Here we collect the volume per atom and density of 8 crystals of space group P4/mmm that contain silicon. The values come from calculations with PBE, run in the unnamed code. The formula alone gives the mean atomic mass. No calculation is needed for it.

```json
[
  {"crystal": "Ca3Si2N", "mean atomic mass (u)": 31.74, "volume per atom (Å³)": 35.5, "density (g/cm³)": 1.483},
  {"crystal": "KSiH", "mean atomic mass (u)": 22.73, "volume per atom (Å³)": 17.8, "density (g/cm³)": 2.124},
  {"crystal": "Sc2SiF2", "mean atomic mass (u)": 31.20, "volume per atom (Å³)": 23.9, "density (g/cm³)": 2.165},
  {"crystal": "SiBBr", "mean atomic mass (u)": 39.60, "volume per atom (Å³)": 18.4, "density (g/cm³)": 3.568},
  {"crystal": "Si2As", "mean atomic mass (u)": 43.70, "volume per atom (Å³)": 19.5, "density (g/cm³)": 3.725},
  {"crystal": "Co5RuSi6", "mean atomic mass (u)": 47.02, "volume per atom (Å³)": 11.2, "density (g/cm³)": 6.990},
  {"crystal": "PdIrSi4", "mean atomic mass (u)": 68.50, "volume per atom (Å³)": 15.9, "density (g/cm³)": 7.174},
  {"crystal": "Pd2IrSi2", "mean atomic mass (u)": 92.25, "volume per atom (Å³)": 15.5, "density (g/cm³)": 9.895}
]
```

The volume per atom is largest for Ca3Si2N, at 35.5 Å³. It is smallest for Co5RuSi6, at 11.2 Å³. The density tends to fall as the volume per atom rises. When the volume per atom is larger, the density is mostly lower. Si2As and KSiH go against this trend. Si2As has the larger volume per atom of the two, 19.5 Å³ against 17.8 Å³. Yet its density is higher: 3.725 g/cm³ against 2.124 g/cm³. The mean atomic mass of Si2As is 43.70 u, against 22.73 u for KSiH. This explains why Si2As is the denser of the two, even with its larger volume per atom.